# Results for crystals of four elements: band gap, mean nearest-neighbour distance, density of states near the Fermi level and formation energy

The table lists the band gap, mean nearest-neighbour distance, density of states near the Fermi level and formation energy of 11 crystals of four elements, calculated with PBE in Quantum ESPRESSO.

| crystal | structure | band gap (eV) | mean nearest-neighbour distance (Å) | DOS within 0.2 eV of the Fermi level (states/eV per atom) | formation energy (eV/atom) |
|---|---|---|---|---|---|
| LaVSO2 | P4/mmm | 0.000 | 2.223 | 0.55 | -2.1790 |
| Ba2InReO6 | Fm-3m | 0.000 | 2.197 | 0.42 | -2.0955 |
| Zr2TiNbN4 | C2/m | 0.000 | 2.198 | 0.39 | -1.5518 |
| MgAu2SiO4 | P-3m1 | 0.000 | 1.970 | 0.68 | -1.2153 |
| Ti3Co3Si2Ge | P-62m | 0.000 | 2.418 | 0.77 | -0.7132 |
| TiTaWC3 | I4mm | 0.000 | 2.142 | 0.32 | -0.5306 |
| Al4NiCu2Pt | Pmm2 | 0.000 | 2.552 | 0.25 | -0.4973 |
| Ta2Nb2MoC5 | R-3m | 0.000 | 2.222 | 0.40 | -0.4891 |
| Pd4Ir2SiGe2 | Pm | 0.000 | 2.435 | 0.41 | -0.4174 |
| PtGe3Se2S2 | Imm2 | 0.000 | 2.573 | 0.29 | -0.1254 |
| TiAgRuW | P4mm | 0.000 | 2.691 | 0.57 | 0.0348 |

Ranked by formation energy, the crystals largely follow the same ranking in mean nearest-neighbour distance, but the match is not exact. TiTaWC3 is an exception to this: its formation energy is higher than that of LaVSO2 (-0.5306 eV/atom against -2.1790 eV/atom), yet its mean nearest-neighbour distance is smaller (2.142 Å against 2.223 Å). The largest and smallest values of mean nearest-neighbour distance are found for TiAgRuW (2.691 Å) and MgAu2SiO4 (1.970 Å) respectively.